We calculated the surface energy and mean nearest-neighbour distance of 16 films with (100) faces with PET-OMat-S, running UPET 0.3.1, and the values are set out in the table below.

| crystal | crystal structure | film | surface energy (J/m²) | mean nearest-neighbour distance (Å) |
|---|---|---|---|---|
| CoSbS(100) | Pmn2_1 | 5.5 Å | 0.96 | 2.2444 |
| FeSnAs(100) | Pmn2_1 | 6.0 Å | 0.93 | 2.3655 |
| FeNi2(100) | I4/mmm | 3.8 Å | 2.45 | 2.3728 |
| CoPdAs(100) | Pnma | 13.0 Å | 1.27 | 2.3786 |
| Al2Ga3As3P2(100) | Imm2 | 6.0 Å | 0.72 | 2.4012 |
| PdPtSi2(100) | Pmn2_1 | 5.3 Å | 1.29 | 2.4120 |
| Ga3Co(100) | P4_2/mnm | 6.2 Å | 1.37 | 2.4179 |
| ZnCd2Hg2S5(100) | Imm2 | 4.1 Å | 0.21 | 2.4252 |
| HfNiSi2(100) | Pmn2_1 | 5.7 Å | 1.33 | 2.4456 |
| TiSi2(100) | Cmcm | 3.5 Å | 1.96 | 2.4580 |
| TiGe2(100) | Fddd | 5.1 Å | 0.92 | 2.4581 |
| CrWSi4(100) | Cmmm | 9.0 Å | 1.90 | 2.4847 |
| CdHg4S5(100) | Imm2 | 6.2 Å | 0.23 | 2.5247 |
| LiYAlSi2(100) | Imm2 | 8.1 Å | 0.94 | 2.5865 |
| WSiGe(100) | I4mm | 6.6 Å | 2.19 | 2.5901 |
| ZrHfAl6(100) | I4mm | 4.0 Å | 1.58 | 2.7549 |

The values of the surface energy spanned the range between ZnCd2Hg2S5(100), with 0.21 J/m², and FeNi2(100), with 2.45 J/m². No clear relation between the mean nearest-neighbour distance and the surface energy appeared in this table. The mean surface energy was 0.47 J/m² for the 3 crystals that contain sulfur and 1.45 J/m² for the others. The mean nearest-neighbour distance of ZnCd2Hg2S5(100), 2.4252 Å, lay close to that of HfNiSi2(100), 2.4456 Å. Their surface energy, on the other hand, was clearly different: 0.21 J/m² against 1.33 J/m².